**Reading a table of density of states near the Fermi level, change in volume per atom and distance to the site's neighbours for point defects in crystals that contain arsenic**

Here we look at 13 point defects in crystals that contain arsenic. For each one, the density of states near the Fermi level, change in volume per atom and distance to the site's neighbours were computed with PBEsol, using the unnamed code, and the results are collected in the table.

<table>
<tr><th>crystal</th><th>crystal structure</th><th>defect</th><th>DOS within 0.4 eV of the Fermi level (states/eV per atom)</th><th>change in volume (%)</th><th>mean distance to neighbours (Å)</th></tr>
<tr><td>Ba7Ga4As9</td><td>Pmmn</td><td>La-doped, cell of 40 atoms</td><td>0.08</td><td>-0.3</td><td>3.2218</td></tr>
<tr><td>Ga5Sb4As</td><td>R3m</td><td>6.25% Te</td><td>0.09</td><td>0.9</td><td>2.7348</td></tr>
<tr><td>Ga2SbAs</td><td>R3m</td><td>Si-doped, cell of 28 atoms</td><td>0.13</td><td>-0.7</td><td>2.4148</td></tr>
<tr><td>RbCd4As3</td><td>R-3m</td><td>8.33% C</td><td>0.14</td><td>-2.3</td><td>2.2218</td></tr>
<tr><td>In2SbAs</td><td>R3m</td><td>Ge-doped, cell of 28 atoms</td><td>0.14</td><td>-1.6</td><td>2.6028</td></tr>
<tr><td>AlAs</td><td>NiAs type</td><td>Ga-doped, cell of 48 atoms</td><td>0.25</td><td>0.2</td><td>2.6503</td></tr>
<tr><td>ZrAs</td><td>P6_3/mmc</td><td>P-doped, cell of 32 atoms</td><td>0.32</td><td>-0.6</td><td>2.5554</td></tr>
<tr><td>GaIn3Sb2As2</td><td>Pm</td><td>25% Sn</td><td>0.39</td><td>0.0</td><td>2.8756</td></tr>
<tr><td>SrNiCuAs2</td><td>I-4m2</td><td>Bi-doped, cell of 25 atoms</td><td>0.42</td><td>3.6</td><td>2.6717</td></tr>
<tr><td>CaFe2As2</td><td>I4/mmm</td><td>Ru-doped, cell of 25 atoms</td><td>0.62</td><td>1.3</td><td>2.3694</td></tr>
<tr><td>Ti4As3</td><td>I-43d</td><td>V-doped, cell of 28 atoms</td><td>0.80</td><td>-0.6</td><td>2.6717</td></tr>
<tr><td>BaCr2As2</td><td>I4/mmm</td><td>Mn-doped, cell of 25 atoms</td><td>0.89</td><td>-0.4</td><td>2.4027</td></tr>
<tr><td>CeAs</td><td>rock salt</td><td>12.5% Zr</td><td>3.63</td><td>-3.5</td><td>2.8152</td></tr>
</table>

Start by finding the ends of the range. CeAs with 12.5% Zr has the highest density of states near the Fermi level in the table, 3.63 states/eV per atom, and La-doped Ba7Ga4As9 has the lowest density of states near the Fermi level, 0.08 states/eV per atom. Plotting distance to the site's neighbours against density of states near the Fermi level for these crystals would give no clear trend.